Calculated volume per atom and minimum optical phonon frequency of crystals that contain gold

The table lists volume per atom and minimum optical phonon frequency for 17 crystals that contain gold. All values were calculated with PBE in GPAW.

| crystal | volume per atom (Å³) | min. optical phonon at Γ (cm⁻¹) |
|---|---|---|
| NaAuO2 (C2/m) | 14.30 | 97.57 |
| Zn2AgAu (Heusler) | 16.09 | 90.71 |
| CuAu3 (Cu3Au type) | 16.78 | 81.54 |
| ScGa2Au (Heusler) | 17.95 | 79.75 |
| Ga2Au (P4/mmm) | 19.46 | 56.71 |
| CaInAu2 (Heusler) | 22.01 | 54.60 |
| Mg2AuGe (F-43m) | 19.16 | 52.27 |
| AgAuPb2 (Heusler) | 24.43 | 49.35 |
| CoAuAs2 (P-3m1) | 17.17 | 46.75 |
| Na2Au3 (Immm) | 23.16 | 37.56 |
| RbKAu2 (Heusler) | 34.77 | 30.29 |
| InAuTe2 (P3m1) | 34.80 | 23.94 |
| Ag3AuCl4 (P-43m) | 27.72 | -29.27 |
| GaAuSeS (I2_12_12_1) | 23.81 | -30.81 |
| NaAuCl2 (P3m1) | 28.26 | -44.71 |
| CuAuCl2 (P3m1) | 22.49 | -55.67 |
| Na2YAuF6 (Fm-3m) | 19.54 | -125.51 |

Minimum optical phonon frequency ranges from -125.51 cm⁻¹ for Na2YAuF6 up to 97.57 cm⁻¹ for NaAuO2. Crystals with a larger volume per atom mostly have a lower minimum optical phonon frequency. RbKAu2 and Na2YAuF6 go against this: RbKAu2 has the larger volume per atom of the two (34.77 Å³ against 19.54 Å³), yet its minimum optical phonon frequency is higher, 30.29 cm⁻¹ against -125.51 cm⁻¹. Split by whether they contain chlorine, the crystals differ in mean minimum optical phonon frequency: -43.22 cm⁻¹ for those 3, 38.91 cm⁻¹ for the others. Phonon frequencies are listed below, with imaginary frequencies shown as negative values. A structure with any of these is not stable in the form given.